Calculated density, bulk modulus, shear modulus and formation energy of crystals that contain silver

The table lists 19 crystals that contain silver. For each, it gives the density, bulk modulus, shear modulus and formation energy. The values were calculated with SevenNet-0 in SevenNet.

| crystal | density (g/cm³) | bulk modulus (GPa) | shear modulus (GPa) | formation energy (eV/atom) |
|---|---|---|---|---|
| K2Na5AgSe4 (Cm) | 3.140 | 21.67 | 11.6 | -0.9609 |
| Ag2CS3 (Cmc2_1) | 4.334 | 23.02 | 7.3 | 0.1159 |
| Tl2Ag2AsCl (Pmn2_1) | 7.113 | 24.17 | 5.1 | -0.2622 |
| Li2MgAg (P4/mmm) | 3.346 | 31.94 | 9.4 | -0.1726 |
| In2Ag2SeS3 (C2) | 4.910 | 46.95 | 11.5 | -0.4349 |
| In8Ni3Ag (P422) | 8.222 | 51.03 | 9.2 | -0.1065 |
| NaAgPdH4 (I-4m2) | 5.083 | 61.09 | 17.7 | -0.0966 |
| Ag6Si2B (P-62m) | 7.910 | 68.04 | 5.4 | 0.3973 |
| Ag3SbO4 (P-43n) | 6.656 | 73.46 | 10.9 | -0.6034 |
| CuAg5Sn2 (Pm) | 9.343 | 77.93 | 11.4 | -0.0021 |
| Ni3Ag3Au2Sn4 (P2/m) | 10.516 | 80.57 | 10.2 | -0.0709 |
| Al5Ag2 (R-3m) | 4.922 | 85.96 | 21.2 | 0.0000 |
| LaAgO2 (R-3m) | 5.841 | 86.26 | 22.4 | -2.2379 |
| TiAg3 (Cu3Au type) | 8.738 | 91.01 | 21.3 | 0.0798 |
| YTlAgAuO4 (P-6m2) | 8.018 | 94.87 | 19.5 | -1.3870 |
| InAgIr4O8 (F-43m) | 10.042 | 110.64 | 9.8 | -0.5590 |
| Ag4B3C (P-6m2) | 7.831 | 111.43 | 19.7 | 0.3937 |
| MnAl4Ag (I4/mmm) | 4.398 | 118.84 | 32.7 | -0.0620 |
| InCuAgIr (Pmmm) | 12.234 | 134.18 | 29.4 | 0.0785 |

Of all the crystals, InCuAgIr reached the highest bulk modulus: 134.18 GPa. K2Na5AgSe4 had the lowest bulk modulus: 21.67 GPa. We saw a tendency in the table. Where the shear modulus was higher, the bulk modulus was mostly higher too.

Compare K2Na5AgSe4 with Ag6Si2B. The shear modulus of K2Na5AgSe4 was 11.6 GPa, that of Ag6Si2B was 5.4 GPa. The bulk modulus came to 21.67 GPa and 68.04 GPa. So the bulk modulus of K2Na5AgSe4 was lower, against the tendency. A similar shear modulus did not mean a similar bulk modulus. K2Na5AgSe4 and CuAg5Sn2 had shear modulus values of 11.6 GPa and 11.4 GPa, but bulk modulus values of 21.67 GPa and 77.93 GPa.